### Properties of crystals that contain platinum: density and Fermi velocity

For 6 crystals that contain platinum, the density and Fermi velocity were computed with PBEsol+SOC using VASP 6.6.1, and the results are given in the table.

| crystal | structure | density (g/cm³) | mean Fermi velocity (×10⁵ m/s) |
|---|---|---|---|
| TaPt | P4/mmm | 19.679 | 6.1 |
| CuPt | WC type | 15.969 | 6.4 |
| PtSn | NiAs type | 13.026 | 9.4 |
| PtGe | NiAs type | 13.137 | 7.5 |
| Ag3Pt | Cu3Au type | 13.393 | 7.2 |
| PtSb | NiAs type | 12.798 | 7.0 |

Among these crystals, PtSn shows the highest Fermi velocity (9.4 ×10⁵ m/s), while TaPt shows the lowest (6.1 ×10⁵ m/s). In most cases, a crystal with a higher density than another has the lower Fermi velocity of the two.

Against this tendency, the Fermi velocity of PtGe is higher than that of PtSb, 7.5 ×10⁵ m/s as opposed to 7.0 ×10⁵ m/s, even though PtGe has the higher density of the two (13.137 g/cm³ as opposed to 12.798 g/cm³). A similar density, 13.026 g/cm³ for PtSn and 13.137 g/cm³ for PtGe, does not imply a similar Fermi velocity here, since the values are 9.4 ×10⁵ m/s and 7.5 ×10⁵ m/s.